This table collects LDA results for the minimum direct gaps of 18 crystals that contain gallium. I performed the calculations with CP2K. The structures used here had been relaxed beforehand with r2SCAN, a different method. I list the mean atomic mass for reference. It follows from the chemical formula rather than from the calculations.

```
crystal            mean atomic mass (u)  minimum direct gap (eV)
Al2Ga2GeO8 (C2/m)                    30                    2.953
GaB2N3 (Imm2)                        22                    3.201
Sc3Al3Ga2N8 (Pm)                     29                    2.796
Al2GaInSbAs3 (Cm)                    73                    0.397
GaCuO2 (R-3m)                        41                    1.697
MgZnGa4O8 (F-43m)                    35                    2.889
GaAlN2 (P3m1)                        31                    2.898
InGaZnO4 (R3m)                       45                    1.131
AlGaIn4N6 (Cm)                       53                    0.642
AlGaAsP (P3m1)                       51                    1.093
YScGa2N4 (P4mm)                      41                    0.398
Al2GaN3 (C222)                       28                    3.334
Ga4CdAs4S (R3m)                      72                    0.183
Ga2O3 (Ia-3)                         37                    2.494
Sc2Ga2InN5 (R3m)                     41                    1.116
Al2Ga3P5 (Imm2)                      42                    1.526
ScGaCu2O4 (P-3m1)                    38                    1.565
YSc4GaN6 (P2/m)                      35                    0.200
```

I find the largest minimum direct gap for Al2GaN3 and the smallest for Ga4CdAs4S, at 3.334 eV and 0.183 eV respectively. As a rule, though not without exceptions, the crystals with a higher mean atomic mass are those whose minimum direct gap is smaller. An exception: Al2Ga3P5 has a higher mean atomic mass than YSc4GaN6 (42 u against 35 u), yet its minimum direct gap of 1.526 eV is larger than the 0.200 eV of YSc4GaN6. The mean minimum direct gap is 0.558 eV for the 3 crystals that contain arsenic and 1.923 eV for those that do not.